# Calculated mean nearest-neighbour distance, elastic constant C33, elastic constant C12 and elastic constant C13 of crystals that contain aluminium

The mean nearest-neighbour distance, elastic constant C33, elastic constant C12 and elastic constant C13 of 12 crystals that contain aluminium in this table come from PBEsol calculations in VASP 6.6.1.

```
crystal	structure	mean nearest-neighbour distance (Å)	C33 (GPa)	C12 (GPa)	C13 (GPa)
ZnAl2Te4	P-42m	2.641	56.49	32.7	27.02
Al4GaSb5	R3m	2.664	102.98	34.2	28.65
AlIn3Sb4	I-42m	2.732	65.09	34.9	34.90
ScAlAs2	P4/mmm	2.661	168.10	73.6	40.03
Al3CuAg	P3m1	2.504	177.77	90.3	61.39
AlAgS2	I-42d	2.324	88.60	66.2	65.10
YAl3O6	R-3	1.899	320.18	98.0	73.71
Al2GaPN2	P3m1	1.991	301.87	75.2	82.11
ScAlGaBiO6	R3	1.980	218.53	152.0	85.31
Al2InN3	P3m1	1.922	380.49	107.2	88.24
Al2NiAgRu	I4mm	2.535	218.42	121.6	126.40
Ta3Al2W3	R32	2.596	341.75	147.2	172.32
```

The largest mean nearest-neighbour distance belongs to AlIn3Sb4 (2.732 Å), the smallest to YAl3O6 (1.899 Å). A smaller mean nearest-neighbour distance is mostly found in crystals whose elastic constant C33 is higher.

The trend fails for Ta3Al2W3 against AlAgS2. Elastic constant C33: 341.75 GPa and 88.60 GPa. Mean nearest-neighbour distance: 2.596 Å and 2.324 Å. So Ta3Al2W3 has the higher elastic constant C33, yet its mean nearest-neighbour distance is larger. The tendency also fails for Al4GaSb5 and ZnAl2Te4. With 102.98 GPa against 56.49 GPa, Al4GaSb5 has the higher elastic constant C33, while its mean nearest-neighbour distance is larger: 2.664 Å against 2.641 Å. A similar elastic constant C33 need not mean a similar mean nearest-neighbour distance. ScAlGaBiO6 has 218.53 GPa and 1.980 Å, Al2NiAgRu has 218.42 GPa and 2.535 Å.